Debye temperature, density and volume per atom for a set of crystals that contain hafnium

The table below lists the Debye temperature, density and volume per atom of 8 crystals that contain hafnium, as calculated with MACE-MPA-0 in MACE 0.3.16. The mean atomic mass is given for reference. It is determined by the formula rather than by the calculations.

```
crystal      structure  elastic Debye temperature (K)  density (g/cm³)  volume per atom (Å³)  mean atomic mass (u)
HfTi2TaO8         Imm2                          508.1            6.947                 11.62                    49
HfGeO4            Fmmm                          211.2            3.288                 26.52                    53
Zr2HfMoS8         C2/m                          247.8            4.429                 22.29                    59
HfTiMoN3            Pm                          495.2            9.460                 10.66                    61
HfNbC2           Fd-3m                          626.3           10.297                 11.91                    74
HfTa2NbV2C4         Pm                          464.6           10.579                 12.29                    78
Hf3Cr2Al3     P6_3/mcm                          328.9            8.845                 16.91                    90
Hf4AlGaPt2        Pmmm                          238.1           13.630                 18.29                   150
```

The Debye temperature is highest for HfNbC2, which reaches 626.3 K, and lowest for HfGeO4, which has 211.2 K. A general tendency may be observed here: the larger the volume per atom, the lower, as a rule, the Debye temperature. The tendency does not hold in every case. Compare HfNbC2 and HfTiMoN3: the former has the larger volume per atom (11.91 Å³ against 10.66 Å³), but its Debye temperature is higher (626.3 K against 495.2 K).